## Calculated volume per atom and lattice parameter c of crystals of the NiAs type

The table lists the volume per atom and lattice parameter c of 16 crystals of the NiAs type. All values were calculated with PET-OMAD-S in UPET.

```
crystal  volume per atom (Å³)  c (Å)
BN                       5.25   3.97
RhB                      9.91   4.11
RuSi                    13.88   5.93
YN                      14.64   5.93
PdSi                    15.38   5.40
LiAs                    15.94   4.69
NbCu                    16.07   4.80
SrO                     16.54   6.16
TiGe                    17.37   6.41
ZnSe                    18.51   6.02
NiBi                    18.87   5.17
HfSi                    19.36   6.80
TiTe                    20.48   7.22
IrPb                    20.77   5.61
HgTe                    27.54   7.42
YTe                     28.25   7.73
```

- Of the crystals listed, YTe has the largest lattice parameter c, at 7.73 Å. The smallest lattice parameter c belongs to BN, at 3.97 Å.
- The data show a tendency for the lattice parameter c and the volume per atom to move together. A crystal with a larger lattice parameter c mostly has a larger volume per atom.
- One exception concerns TiGe and IrPb. Of the two, TiGe has the larger lattice parameter c, at 6.41 Å compared with 5.61 Å. Its volume per atom of 17.37 Å³ is nevertheless smaller than the 20.77 Å³ found for IrPb.
- RuSi likewise breaks the pattern relative to NbCu. It has the larger lattice parameter c of the two, 5.93 Å compared with 4.80 Å. Its volume per atom is nonetheless smaller, 13.88 Å³ compared with 16.07 Å³.
- The 3 crystals that contain tellurium have a mean lattice parameter c of 7.46 Å. The remaining crystals average 5.46 Å.